**Films with (001) faces that contain oxygen: electron affinity, ionisation energy and minimum direct gap**

This table gives electron affinity, ionisation energy and minimum direct gap for 15 films with (001) faces that contain oxygen. None of these values are measured. They come from HSE06 calculations carried out in VASP 6.6.1. Before these calculations, the structures were relaxed with a different method, r2SCAN.

| crystal | crystal structure | film | electron affinity (eV) | ionisation energy (eV) | minimum direct gap (eV) |
|---|---|---|---|---|---|
| CdO(001) | rock salt | 11.8 Å | 4.712 | 5.692 | 2.34 |
| ZrTiO4(001) | C2/m | 14.4 Å | 3.099 | 7.255 | 4.34 |
| TaInO4(001) | P2/c | 10.3 Å | 3.453 | 7.830 | 4.38 |
| NaIO4(001) | I4_1/a | 11.7 Å | 5.548 | 9.585 | 4.04 |
| BaCeO3(001) | Pnma | 12.4 Å | 2.039 | 6.089 | 4.05 |
| TiGeO4(001) | P2_1/c | 4.9 Å | 4.080 | 8.160 | 4.16 |
| TaVO5(001) | P2_1/m | 12.4 Å | 4.966 | 6.855 | 2.18 |
| ThGeO4(001) | I4_1/a | 11.5 Å | 2.256 | 7.851 | 5.60 |
| Y2HfO5(001) | Cmcm | 16.1 Å | 1.180 | 5.391 | 4.34 |
| GeO2(001) | P4_12_12 | 7.2 Å | 5.194 | 9.165 | 3.97 |
| KTcO4(001) | I4_1/a | 6.3 Å | 3.796 | 8.689 | 4.89 |
| ZrO2(001) | P4_2/mnm | 8.1 Å | 1.576 | 6.176 | 4.66 |
| ScNbO4(001) | P2/c | 5.1 Å | 3.511 | 7.840 | 4.33 |
| TiO2(001) | C2/m | 12.5 Å | 3.892 | 7.914 | 4.35 |
| PbO2(001) | rutile | 8.5 Å | 6.634 | 7.630 | 1.01 |

The electron affinity and the minimum direct gap tend to move in opposite directions here: a larger electron affinity usually comes with a smaller minimum direct gap. Compare KTcO4(001) with BaCeO3(001). Although KTcO4(001) has the larger electron affinity (3.796 eV versus 2.039 eV), its minimum direct gap of 4.89 eV is larger than the 4.05 eV of BaCeO3(001). PbO2(001) has the largest electron affinity in the table (6.634 eV), and Y2HfO5(001) the smallest (1.180 eV).